**Results for crystals of space group R3m: minimum direct gaps**

Listed in the table are the minimum direct gaps of 7 crystals of space group R3m, computed with DD-r2SCANH using the VASP code. The structures themselves come from an earlier relaxation with r2SCAN, not from the method used for the properties. The mean atomic mass in the table is not a calculated result. It follows directly from the chemical formula.

```json
[
  {"crystal": "Sc2In2BN5", "minimum direct gap (eV)": 2.390, "mean atomic mass (u)": 40.0},
  {"crystal": "AlIn4As2P3", "minimum direct gap (eV)": 1.304, "mean atomic mass (u)": 72.9},
  {"crystal": "MgCdO2", "minimum direct gap (eV)": 2.770, "mean atomic mass (u)": 42.2},
  {"crystal": "Al2In3P5", "minimum direct gap (eV)": 2.204, "mean atomic mass (u)": 55.3},
  {"crystal": "Sc2GaIn2N5", "minimum direct gap (eV)": 2.555, "mean atomic mass (u)": 45.9},
  {"crystal": "AlGa4As2P3", "minimum direct gap (eV)": 2.167, "mean atomic mass (u)": 54.9},
  {"crystal": "Sc2AlIn2N5", "minimum direct gap (eV)": 2.756, "mean atomic mass (u)": 41.7}
]
```

Of all the crystals in the table, MgCdO2 has the largest minimum direct gap, at 2.770 eV, and AlIn4As2P3 the smallest minimum direct gap, at 1.304 eV. A larger minimum direct gap and a lower mean atomic mass tend to go together in these crystals, even if not every crystal fits the pattern. One exception is worth pointing out: MgCdO2 has a larger minimum direct gap than Sc2In2BN5 (2.770 eV against 2.390 eV), but its mean atomic mass is higher, 42.2 u compared with 40.0 u.